Computed distance to the site's neighbours and change in volume per atom for a set of point defects in crystals that contain zirconium

The table lists the calculated distance to the site's neighbours and change in volume per atom of 8 point defects in crystals that contain zirconium. All values were obtained with PBE in Quantum ESPRESSO 7.5.

\begin{tabular}{lrrrr}
\hline
crystal & crystal structure & defect & mean distance to neighbours (Å) & change in volume (\%) \\
\hline
ZrHfCN & R3m & 14.3\% Bi & 2.47 & 2.547 \\
ZrCdSb2 & P3m1 & 25\% Cu & 2.70 & -3.967 \\
ZrHf5N6 & P-6m2 & 20\% W & 2.20 & -2.429 \\
ZrN & rock salt & 12.5\% P & 2.48 & 6.782 \\
Zr3Ti4NbN8 & Pm & 6.25\% S & 2.45 & 3.465 \\
ZrHfTi2Si8 & Cm & Mg-doped, cell of 24 atoms & 2.74 & 1.666 \\
ZrSiC2 & P3m1 & 8.33\% Nb & 2.06 & -0.593 \\
Zr4H7O & P-43m & Sc-doped, cell of 24 atoms & 2.10 & -0.498 \\
\hline
\end{tabular}

ZrN with 12.5% P shows the largest change in volume per atom in the table, 6.782 %. The smallest change in volume per atom, −3.967 %, belongs to ZrCdSb2 with 25% Cu. The change in volume per atom and the distance to the site's neighbours appear unrelated in these data. Averaged over the 4 crystals that contain nitrogen, the change in volume per atom is 2.591 %. For the remaining crystals it is −0.848 %.